## Mean nearest-neighbour distance and ionisation energy of films with (010) faces

The table below lists the mean nearest-neighbour distance and ionisation energy of 6 films with (010) faces, all calculated with PBE in Quantum ESPRESSO.

```
crystal         crystal structure   film  mean nearest-neighbour distance (Å)  ionisation energy (eV)
Cd4Te3Se(010)                  Cm  4.6 Å                                2.702                     5.6
Y2Cl3(010)                   C2/m  7.7 Å                                2.676                     2.9
Ge2N2O(010)                Cmc2_1  5.8 Å                                1.774                     6.4
TaTlS3(010)                  Pnma  5.3 Å                                2.392                     6.2
HfPbS3(010)                  Pnma  3.8 Å                                2.453                     6.4
Ba3Cd2As4(010)               C2/m  9.3 Å                                2.805                     3.1
```

On the whole, crystals with a larger mean nearest-neighbour distance tend to have a lower ionisation energy, although the trend is not without exceptions. A counterexample is Cd4Te3Se(010), whose mean nearest-neighbour distance (2.702 Å) is larger than that of Y2Cl3(010) (2.676 Å) but whose ionisation energy (5.6 eV) is higher than the value for Y2Cl3(010) (2.9 eV). Ba3Cd2As4(010) stands out with the largest mean nearest-neighbour distance, 2.805 Å, whereas the smallest value, 1.774 Å, is found for Ge2N2O(010). Cd4Te3Se(010) and Y2Cl3(010) differ little in mean nearest-neighbour distance, at 2.702 Å and 2.676 Å, but clearly in ionisation energy, at 5.6 eV and 2.9 eV.